Notes on density and Debye temperature of crystals of space group Cm

I ran PET-MAD-S 1.6 calculations in UPET for 8 crystals of space group Cm and collected their density and Debye temperature in the table below.

| crystal | density (g/cm³) | elastic Debye temperature (K) |
|---|---|---|
| ZnHg2Te2S | 7.04 | 167.8 |
| MgZnHg6Se2S6 | 6.64 | 169.9 |
| In6Sb3As2P | 5.50 | 215.6 |
| Al2InBi2As | 5.98 | 221.0 |
| Ga6Sb5As | 5.48 | 260.9 |
| Sn4Se3S5 | 4.85 | 261.8 |
| TaNb3Sb2As2 | 9.14 | 356.7 |
| HfMo2N3 | 10.64 | 565.6 |

I get the highest density for HfMo2N3, at 10.64 g/cm³, and the lowest density for Sn4Se3S5, at 4.85 g/cm³. There is no clear tendency linking Debye temperature and density among these entries.